Calculated density of states near the Fermi level, mean nearest-neighbour distance and interlayer binding energy of sheets that contain selenium

We calculated the density of states near the Fermi level, mean nearest-neighbour distance and interlayer binding energy of 7 sheets that contain selenium with PBE+D3(BJ), running GPAW, and the values are set out in the table below.

```
crystal	form	DOS within 0.2 eV of the Fermi level (states/eV per atom)	mean nearest-neighbour distance (Å)	binding energy of the two layers (J/m²)
ZrTeSe	turned 180°, Se over Te	0.24	2.7476	0.3092
TiSeS	parallel, S over Se	0.25	2.4533	0.3470
TiSe2	parallel, Se over Se	0.29	2.5447	0.3565
TaSe2	parallel, Se over Se	0.80	2.5973	0.3785
NbSe2	turned 180°, Se over Nb	0.89	2.5943	0.5422
NbSeS	turned 180°, Se over S	0.90	2.5080	0.3906
NbTeSe	turned 180°, Se over Te	1.03	2.6575	0.4100
```

In most cases, a crystal with a higher interlayer binding energy than another also had a higher density of states near the Fermi level. An exception was found in NbSe2 and NbSeS. Although the interlayer binding energy was higher for NbSe2 (0.5422 J/m²) than for NbSeS (0.3906 J/m²), the density of states near the Fermi level of NbSe2 was lower: 0.89 states/eV per atom against 0.90 states/eV per atom.